## Worked example with films that contain silicon and their work function and density of states near the Fermi level

In this example we computed the work function and density of states near the Fermi level of 11 films that contain silicon. Every calculation used RPBE and was run in GPAW. Before these calculations, the crystal structures had been relaxed with PBEsol.

```
crystal,crystal structure,film,work function (eV),DOS within 0.2 eV of the Fermi level (states/eV per atom)
TaSi3C4(11-20),P3m1,7.8 Å,4.05,0.2
MgSi(010),P-1,11.5 Å,3.13,0.2
W2MoSi6(100),–,"12 Å, Si at the surface",4.64,0.3
TiWSi4(010),Amm2,8.4 Å,4.47,0.6
ZrCuSi2(100),P4/nmm,3.7 Å,4.47,0.7
TiVSi2(100),Immm,5.1 Å,3.95,0.7
ZrTiSi4(010),Amm2,5.4 Å,4.27,0.8
HfCo2Si2(100),I4/mmm,3.7 Å,4.47,0.8
VSi2(0001),P6_222,10.5 Å,4.01,0.9
ZnRu2Si(110),P4/mmm,8.2 Å,4.57,1.0
TiSi(001),Pnma,5.0 Å,4.20,1.2
```

We looked for a trend between the density of states near the Fermi level and the work function and did not find one in this table. Looking down the work function column, we found the largest value for W2MoSi6(100) (4.64 eV) and the smallest for MgSi(010) (3.13 eV).